Calculations with PBE+D3(BJ), run in GPAW 26.7.0, supply the mean nearest-neighbour distance and effective electron mass of the 11 crystals of space group Pm in the table. The formula alone determines the mean atomic mass, so this column is not a calculated result.

| crystal | mean nearest-neighbour distance (Å) | mean atomic mass (u) | electron mass (mₑ) |
|---|---|---|---|
| GaIn3Se4 | 2.59 | 91 | 0.1 |
| GaInS2 | 2.39 | 62 | 0.2 |
| Al2Ga2AsP3 | 2.38 | 45 | 0.4 |
| ZrHf3Se3S5 | 2.57 | 85 | 0.4 |
| W2Mo2Te3Se4S | 2.54 | 108 | 0.5 |
| Al5Ga3Te3Se3S2 | 2.46 | 64 | 0.5 |
| Al4Te2SeS | 2.46 | 59 | 0.5 |
| Mo4Te3Se2S3 | 2.49 | 85 | 0.5 |
| Mo4Te2SeS5 | 2.46 | 73 | 0.6 |
| PtSnSeS3 | 2.45 | 81 | 0.7 |
| NbAlBr2N2 | 2.19 | 51 | 0.7 |

On the whole, the mean atomic mass grows with the mean nearest-neighbour distance: where the mean nearest-neighbour distance is larger, the mean atomic mass is mostly higher too. One exception involves Al5Ga3Te3Se3S2 and PtSnSeS3. Although Al5Ga3Te3Se3S2 has the larger mean nearest-neighbour distance, with 2.46 Å against 2.45 Å, its mean atomic mass of 64 u is lower than that of PtSnSeS3, 81 u. The mean nearest-neighbour distance ranges from 2.19 Å for NbAlBr2N2 to 2.59 Å for GaIn3Se4.